Crystals that contain hydrogen: mean nearest-neighbour distance, Young's modulus and bulk modulus

For 10 crystals that contain hydrogen we calculated the mean nearest-neighbour distance, Young's modulus and bulk modulus with MACE-MPA-0+D3(BJ) in MACE, and the results are gathered in the table below. The mean atomic mass is not a result of the calculations but follows directly from the chemical formula.

\begin{tabular}{lrrrrr}
\hline
crystal & structure & mean atomic mass (u) & mean nearest-neighbour distance (Å) & Young's modulus (GPa) & bulk modulus (GPa) \\
\hline
AlHO2 & Pmn2\_1 & 15.0 & 1.36 & 323 & 148 \\
MgZnFeH6 & F-43m & 16.8 & 1.70 & 155 & 131 \\
MgH2O2 & P-3m1 & 11.7 & 1.20 & 115 & 66 \\
LiHO & R3m & 8.0 & 1.32 & 82 & 62 \\
AgH & wurtzite & 54.4 & 1.92 & 74 & 99 \\
Li2PtH4 & I4/mmm & 30.4 & 1.81 & 43 & 38 \\
AgSbH4O4 & P2/m & 29.8 & 1.25 & 39 & 43 \\
Cd3H4O5 & P-3m1 & 35.1 & 1.43 & 35 & 37 \\
RbBH8O7 & P-1 & 12.7 & 1.19 & 23 & 21 \\
Na2ScH4ClO4 & P4/nmm & 16.2 & 1.41 & 23 & 29 \\
\hline
\end{tabular}

- AlHO2 shows the highest bulk modulus in this set, 148 GPa, and RbBH8O7 the lowest, 21 GPa.
- The bulk modulus and the Young's modulus broadly move together here, with a higher bulk modulus typically paired with a higher Young's modulus.
- One exception to this is AgH, which has a higher bulk modulus than MgH2O2 (99 GPa against 66 GPa), yet its Young's modulus of 74 GPa is lower than the 115 GPa of MgH2O2.